## Point defects in crystals that contain nitrogen and their density of states near the Fermi level, maximum shift of a host atom and outward shift of the neighbours

The table lists the density of states near the Fermi level, maximum shift of a host atom and outward shift of the neighbours of 21 point defects in crystals that contain nitrogen. All values were calculated with PBE in VASP.

```
crystal,crystal structure,defect,DOS within 0.4 eV of the Fermi level (states/eV per atom),max. shift of a host atom (Å),mean outward shift of neighbours (Å)
Ta6CN2,P312,"N vacancy (site 1 of 2), cell of 26 atoms",0.46,0.029,0.009
Zr2HfTiN4,P4/mmm,"Hf-on-Ti antisite, cell of 32 atoms",0.35,0.029,-0.002
Hf2TaNbN4,P3m1,"N vacancy (next to 3 Hf and 3 Ta), cell of 31 atoms",0.31,0.043,-0.002
Cr2W2CN,P4mm,"C-on-N antisite, cell of 24 atoms",0.47,0.051,-0.027
TiMo3N4,P-6m2,"N vacancy (next to 6 Mo), +1.5% biaxial strain in the (0001) plane, cell of 31 atoms",0.51,0.068,0.014
ZrHfCN,R3m,"N vacancy, cell of 27 atoms",0.24,0.069,0.064
TiMoN2,P3m1,"N vacancy (site 2 of 4), cell of 31 atoms",0.52,0.071,0.058
Nb2VN3,P-6m2,"N vacancy (next to 3 Nb and 3 V), cell of 23 atoms",0.40,0.075,0.029
ZrHf3CN3,I4mm,"N vacancy (next to 4 Hf and 2 Zr), cell of 31 atoms",0.30,0.077,0.059
Zr2Hf2CN3,R-3m,"C vacancy, cell of 31 atoms",0.30,0.078,0.076
TaW2N3,P-6m2,"W vacancy, cell of 23 atoms",0.25,0.098,0.046
TaNbCN,P-6,"Nb vacancy (6-fold site), cell of 35 atoms",0.41,0.108,0.086
TaN,NiAs type,"Ta vacancy, cell of 35 atoms",0.24,0.110,0.090
Hf4SiCN2,C2/m,"Si-on-N antisite, cell of 24 atoms",0.35,0.131,0.094
VMoN2,P-3m1,"V vacancy, cell of 35 atoms",0.45,0.134,0.053
HfTi3CN3,P4/mmm,"N vacancy (next to 6 Ti), cell of 31 atoms",0.35,0.155,0.150
AlGa3AsN3,P3m1,"N-on-As antisite, cell of 32 atoms",0.10,0.189,-0.152
TaRuN,P4/nmm,"N vacancy, cell of 23 atoms",0.68,0.198,-0.060
Cu2NF,P-4m2,"F vacancy, cell of 31 atoms",0.38,0.206,-0.044
Al2Ga2PN3,Cm,"N-on-P antisite, cell of 32 atoms",0.03,0.331,-0.251
MgRuN2,R3m,"N vacancy (next to 1 Mg and 3 Ru), cell of 27 atoms",0.50,0.513,0.347
```

For these crystals, knowing the density of states near the Fermi level does not help to guess the maximum shift of a host atom.